### Bulk modulus, elastic constant C11 and volume per atom across crystals of three elements

Using UPET 0.3.1 with PET-OMat-S, we obtained the bulk modulus, elastic constant C11 and volume per atom of 9 crystals of three elements, listed in the table below. The mean atomic mass is not a result of the calculations. It follows directly from the formula.

| crystal | mean atomic mass (u) | bulk modulus (GPa) | C11 (GPa) | volume per atom (Å³) |
|---|---|---|---|---|
| CsK3Cl4 (R-3m) | 49.00 | 15 | 24.3 | 35.232 |
| LiInS2 (I-42d) | 46.47 | 37 | 49.5 | 23.330 |
| Ge3SeS2 (P-3m1) | 60.16 | 58 | 100.5 | 20.969 |
| ZnNi2Ge (Heusler) | 63.85 | 146 | 161.8 | 12.263 |
| MnAl2Si (P6_3/mmc) | 34.25 | 136 | 229.6 | 13.806 |
| Fe3HgC (Pm-3m) | 76.03 | 171 | 283.1 | 11.842 |
| NiPt2Os (P4/mmm) | 159.77 | 261 | 352.6 | 14.173 |
| Ta5SiB2 (I4/mcm) | 119.31 | 244 | 479.4 | 14.124 |
| W3MoO12 (P4/mmm) | 52.47 | 213 | 570.6 | 14.240 |

Crystals with a higher bulk modulus mostly have a higher elastic constant C11 as well. An exception appears between NiPt2Os (bulk modulus 261 GPa, elastic constant C11 352.6 GPa) and W3MoO12 (bulk modulus 213 GPa, elastic constant C11 570.6 GPa). The bulk modulus is higher for NiPt2Os, but its elastic constant C11 is lower.